Each row is one of 11 films with (110) faces, and the columns give its density of states near the Fermi level and net spin moment per atom as calculated with WC using SIESTA 5.4.2.

| crystal | crystal structure | film | DOS within 0.2 eV of the Fermi level (states/eV per atom) | net moment per atom (μB) |
|---|---|---|---|---|
| FePt(110) | – | 8 Å, Fe at the surface | 1.09 | 1.726 |
| FeCoPt2(110) | – | 8 Å, Co at the surface | 1.10 | 1.448 |
| FePt2Ru(110) | – | 8 Å, Ru at the surface | 1.47 | 0.872 |
| FePdRh2(110) | – | 8 Å, Fe at the surface | 1.33 | 1.109 |
| FeCo(110) | Cmme | 9.1 Å | 0.97 | 2.163 |
| Cd3Cu2O5(110) | – | 9 Å, Cu at the surface | 0.54 | 0.000 |
| MnFePt2(110) | – | 8 Å, Mn at the surface | 0.82 | 1.947 |
| NiCu(110) | P4/mmm | 3.5 Å | 1.77 | 0.282 |
| MnFeNi(110) | – | 8 Å, Fe at the surface | 1.17 | 2.324 |
| AlFe2Ni3(110) | – | 10 Å, Al at the surface | 0.72 | 1.043 |
| FeNi(110) | P4/mmm | 8.7 Å | 0.84 | 1.710 |

Sorting by density of states near the Fermi level does not sort the crystals by net spin moment per atom in any clear way, so the two seem unrelated in this table. MnFeNi(110) has the largest net spin moment per atom, 2.324 μB, and Cd3Cu2O5(110) the smallest, 0.000 μB.